For 6 crystals of space group P-3m1, the table gives lattice parameter c and Fermi velocity as calculated with vdW-DF-cx in VASP. Unlike the other columns, the mean atomic mass comes from the formula alone.

| crystal | c (Å) | mean Fermi velocity (×10⁵ m/s) | mean atomic mass (u) |
|---|---|---|---|
| Al2PN | 6.0974 | 9.811 | 24.7 |
| Ga2PN | 6.2708 | 9.167 | 46.1 |
| In2PN | 6.6230 | 6.908 | 68.7 |
| CrCuTe2 | 5.7450 | 4.166 | 92.7 |
| CrAgTe2 | 6.1759 | 4.107 | 103.8 |
| CrAuTe2 | 5.7973 | 5.209 | 126.0 |

Of all entries, Al2PN has the highest Fermi velocity (9.811 ×10⁵ m/s) and CrAgTe2 the lowest (4.107 ×10⁵ m/s). As a rule, where the mean atomic mass is higher, the Fermi velocity is lower. One exception is CrAuTe2. Its mean atomic mass is higher than that of CrCuTe2, 126.0 u against 92.7 u, but its Fermi velocity is higher, 5.209 ×10⁵ m/s against 4.166 ×10⁵ m/s. In the series CrCuTe2 4.166 ×10⁵ m/s, CrAgTe2 4.107 ×10⁵ m/s, CrAuTe2 5.209 ×10⁵ m/s, one element moves down its group, but the Fermi velocity does not change in one direction throughout.